For 8 crystals of three elements, the table gives the band gap, volume per atom and formation energy as obtained from PBEsol+D3 calculations carried out with GPAW. The mean atomic mass is simply obtained from the formula, whereas the other values come from the calculations.

| crystal | band gap (eV) | volume per atom (Å³) | formation energy (eV/atom) | mean atomic mass (u) |
|---|---|---|---|---|
| In2BiP (P-4m2) | 0.00 | 30.294 | -0.010 | 117.4 |
| Al2PBr (R3m) | 0.45 | 25.026 | -0.254 | 41.2 |
| GaBP2 (Cm) | 0.80 | 15.358 | -0.296 | 35.6 |
| Ga6AsP5 (P3m1) | 1.02 | 20.687 | -0.363 | 54.0 |
| Al2TeSe (P3m1) | 0.80 | 26.872 | -0.443 | 65.1 |
| LiGaS2 (R3m) | 1.14 | 17.330 | -1.008 | 35.2 |
| NaClF2 (R-3m) | 2.82 | 15.158 | -1.619 | 24.1 |
| KClF2 (R-3m) | 3.32 | 17.162 | -1.801 | 28.1 |

On the whole, the band gap is smaller where the formation energy is higher. Ga6AsP5 and Al2TeSe go against this trend. Ga6AsP5 has the higher formation energy of the two (-0.363 eV/atom against -0.443 eV/atom), yet its band gap, 1.02 eV, is larger than that of Al2TeSe, 0.80 eV. Averaged over the 4 crystals that contain phosphorus, the formation energy is -0.231 eV/atom. For the remaining crystals the mean is -1.218 eV/atom.